This table covers 20 crystals with the antifluorite structure. Their lattice parameter a and elastic constant C12 were obtained from calculations with r2SCAN in GPAW 26.7.0. The column for mean atomic mass reflects only the formula of each crystal, not any calculated property.

```
crystal	a (Å)	C12 (GPa)	mean atomic mass (u)
Li2S	5.714	19.30	15.31
Mg2Si	6.338	23.38	25.56
Be2Ge	5.374	72.68	30.22
Li2Se	6.007	17.55	30.95
Ca2Si	7.167	14.51	36.08
Li2Te	6.529	15.70	47.16
Ca2Ge	7.183	13.73	50.93
Mg2Sn	6.757	25.34	55.77
Cu2Ge	5.636	103.61	66.57
Sr2Si	7.632	11.45	67.78
Zn2Ge	5.959	64.58	67.80
Rh2P	5.533	107.20	78.93
Al2Ir	5.861	124.58	82.06
Al2Pt	5.914	116.00	83.01
Rh2As	5.717	120.74	93.58
Cd2Ge	6.515	49.26	99.15
Ba2Si	8.023	8.53	100.92
Ga2Pt	5.935	124.29	111.51
Rh2Bi	6.183	121.20	138.27
Ag2Pb	6.641	59.12	140.98
```

Where the lattice parameter a is larger, the elastic constant C12 is usually lower. One departure from the trend concerns Rh2Bi and Li2S. The lattice parameter a is 6.183 Å for Rh2Bi and 5.714 Å for Li2S, while the elastic constant C12 is 121.20 GPa and 19.30 GPa respectively, so the elastic constant C12 of Rh2Bi is higher. Likewise, Ga2Pt and Be2Ge do not follow the pattern. With 5.935 Å, Ga2Pt has the larger lattice parameter a of the two, compared with 5.374 Å for Be2Ge, yet the elastic constant C12 of Ga2Pt (124.29 GPa) is higher than that of Be2Ge (72.68 GPa). Replacing one element by the heavier members of its group lowers the elastic constant C12 at every step: Li2S 19.30 GPa, Li2Se 17.55 GPa, Li2Te 15.70 GPa. Of all entries, the highest elastic constant C12 belongs to Al2Ir (124.58 GPa) and the lowest elastic constant C12 to Ba2Si (8.53 GPa). Of the entries, 3 contain rhodium. Their elastic constant C12 averages 116.38 GPa, against 50.80 GPa for the others.